So we have 15 films that contain sulfur. For each, the table shows the minimum direct gap and ionisation energy, calculated with LDA. The code was CP2K 2026.2. The structures weren't relaxed with the same method. That was done beforehand with r2SCAN.

```json
[
  {"crystal": "MgCdS2(11-20)", "crystal structure": "P3m1", "film": "4.1 Å", "minimum direct gap (eV)": 2.835, "ionisation energy (eV)": 6.58},
  {"crystal": "KCSN(010)", "crystal structure": "Pbcm", "film": "6.6 Å", "minimum direct gap (eV)": 4.238, "ionisation energy (eV)": 6.21},
  {"crystal": "Na3SbS4(001)", "crystal structure": "I-43m", "film": "14.2 Å", "minimum direct gap (eV)": 1.878, "ionisation energy (eV)": 6.19},
  {"crystal": "In3BiS6(010)", "crystal structure": "P2_1/m", "film": "3.9 Å", "minimum direct gap (eV)": 1.740, "ionisation energy (eV)": 6.15},
  {"crystal": "Zn2Cd2HgS5(11-20)", "crystal structure": "R3m", "film": "8.0 Å", "minimum direct gap (eV)": 1.572, "ionisation energy (eV)": 6.10},
  {"crystal": "Cd2SeS(11-20)", "crystal structure": "P3m1", "film": "8.4 Å", "minimum direct gap (eV)": 1.598, "ionisation energy (eV)": 6.08},
  {"crystal": "Zn2CdSeS2(100)", "crystal structure": "I-4m2", "film": "9.9 Å", "minimum direct gap (eV)": 1.569, "ionisation energy (eV)": 5.84},
  {"crystal": "ZnCd2Se2S(100)", "crystal structure": "I-4m2", "film": "10.5 Å", "minimum direct gap (eV)": 1.258, "ionisation energy (eV)": 5.76},
  {"crystal": "Ga4CdAs4S(11-20)", "crystal structure": "R3m", "film": "4.0 Å", "minimum direct gap (eV)": 1.950, "ionisation energy (eV)": 5.45},
  {"crystal": "Cd2HgTe2S(010)", "crystal structure": "Imm2", "film": "8.9 Å", "minimum direct gap (eV)": 0.700, "ionisation energy (eV)": 5.41},
  {"crystal": "CuInS2(110)", "crystal structure": "I-42d", "film": "5.8 Å", "minimum direct gap (eV)": 0.914, "ionisation energy (eV)": 5.41},
  {"crystal": "ZnAsS(010)", "crystal structure": "Pnma", "film": "3.7 Å", "minimum direct gap (eV)": 0.931, "ionisation energy (eV)": 5.15},
  {"crystal": "CdPbSeS(11-20)", "crystal structure": "R3m", "film": "8.1 Å", "minimum direct gap (eV)": 1.633, "ionisation energy (eV)": 5.04},
  {"crystal": "MgS2(11-20)", "crystal structure": "R-3m", "film": "5.9 Å", "minimum direct gap (eV)": 1.183, "ionisation energy (eV)": 4.79},
  {"crystal": "Mg3Se2S(10-10)", "crystal structure": "P-3m1", "film": "6.6 Å", "minimum direct gap (eV)": 0.676, "ionisation energy (eV)": 4.38}
]
```

For the minimum direct gap, the two ends are KCSN(010) at 4.238 eV and Mg3Se2S(10-10) at 0.676 eV. Now compare the ionisation energy with the minimum direct gap. A higher ionisation energy mostly comes with a larger minimum direct gap. Here's an exception. The ionisation energy of Zn2Cd2HgS5(11-20), 6.10 eV, is higher than the 5.45 eV of Ga4CdAs4S(11-20). Even so, the minimum direct gap of Zn2Cd2HgS5(11-20) is smaller: 1.572 eV, where Ga4CdAs4S(11-20) has 1.950 eV. Here's another one. ZnCd2Se2S(100) has the higher ionisation energy, 5.76 eV against 5.04 eV for CdPbSeS(11-20). But its minimum direct gap is smaller: 1.258 eV against 1.633 eV. The ionisation energy of KCSN(010) is 6.21 eV. For Na3SbS4(001) it's 6.19 eV. Almost the same. But the minimum direct gap is 4.238 eV for one and 1.878 eV for the other.